### Computed longitudinal speed of sound and volume per atom of crystals that contain sulfur

The values below were calculated, not measured. They cover longitudinal speed of sound and volume per atom for 15 crystals that contain sulfur and were obtained with PET-OMat-S in UPET.

| crystal | structure | longitudinal speed of sound (km/s) | volume per atom (Å³) |
|---|---|---|---|
| Na6ZnSe2S2 | Cmc2_1 | 4.00 | 23.45 |
| Pb4TeSeS2 | P2/m | 3.18 | 29.79 |
| In2SeS | Pmn2_1 | 2.63 | 27.86 |
| Sn4TeS3 | Pm-3m | 3.93 | 27.20 |
| W2SO9 | Cmmm | 7.64 | 13.65 |
| Cd4HgS5 | R3m | 3.85 | 26.31 |
| Mg3PbSe2S2 | Cmmm | 4.66 | 21.94 |
| ZnIn2S4 | Aem2 | 3.79 | 24.95 |
| Mg2SeS | P3m1 | 5.17 | 24.96 |
| FeCo8Se3S5 | I4mm | 5.47 | 14.88 |
| SnPb3TeSe2S | Pmmm | 3.21 | 30.03 |
| MnPbS2 | C2/m | 3.96 | 21.86 |
| SeS3 | Im-3m | 5.12 | 18.68 |
| HgPbSeS | P4/mmm | 3.06 | 25.94 |
| Na2GePbS4 | C2/m | 3.44 | 22.50 |

On the whole, a higher longitudinal speed of sound went with a smaller volume per atom in this table. Against this tendency, Mg2SeS had a higher longitudinal speed of sound than MnPbS2 (5.17 km/s and 3.96 km/s) but a larger volume per atom (24.96 Å³ and 21.86 Å³). Likewise, Sn4TeS3 had a higher longitudinal speed of sound than Na2GePbS4 (3.93 km/s against 3.44 km/s), while the volume per atom of Sn4TeS3 (27.20 Å³) was larger than that of Na2GePbS4 (22.50 Å³). Of the crystals listed, 3 contain tellurium. Their mean volume per atom was 29.01 Å³, that of the others 22.25 Å³.